Mean nearest-neighbour distance and formation energy of selected crystals that contain niobium

We report the mean nearest-neighbour distance and formation energy of 8 crystals that contain niobium. All values were obtained from vdW-DF-cx calculations performed with SIESTA.

| crystal | structure | mean nearest-neighbour distance (Å) | formation energy (eV/atom) |
|---|---|---|---|
| NbWO5 | I4mm | 1.8718 | -2.344 |
| NbAuSe2O7 | Cmcm | 1.8758 | -1.110 |
| Nb2O5 | I4/mmm | 1.9124 | -2.611 |
| NbCr2N3 | Immm | 2.0483 | -1.017 |
| NbSi3Ge2C2 | P3m1 | 2.1557 | 0.148 |
| NbWTeS3 | Pmm2 | 2.4874 | -0.927 |
| Hf3NbSe8 | C2/m | 2.6039 | -1.088 |
| NbW | Cmme | 2.7433 | -0.046 |

Of all entries, NbW shows the largest mean nearest-neighbour distance, 2.7433 Å, whereas the mean nearest-neighbour distance of NbWO5, 1.8718 Å, is the smallest. In general, the formation energy is higher where the mean nearest-neighbour distance is larger, although the relation is not strict. A counterexample is given by Hf3NbSe8 and NbSi3Ge2C2. With a mean nearest-neighbour distance of 2.6039 Å, Hf3NbSe8 exceeds NbSi3Ge2C2 (2.1557 Å) in this respect, but its formation energy, -1.088 eV/atom, is lower than the 0.148 eV/atom found for NbSi3Ge2C2. A similar mean nearest-neighbour distance does not imply a similar formation energy, as the case of NbWO5 (1.8718 Å, -2.344 eV/atom) and NbAuSe2O7 (1.8758 Å, -1.110 eV/atom) shows.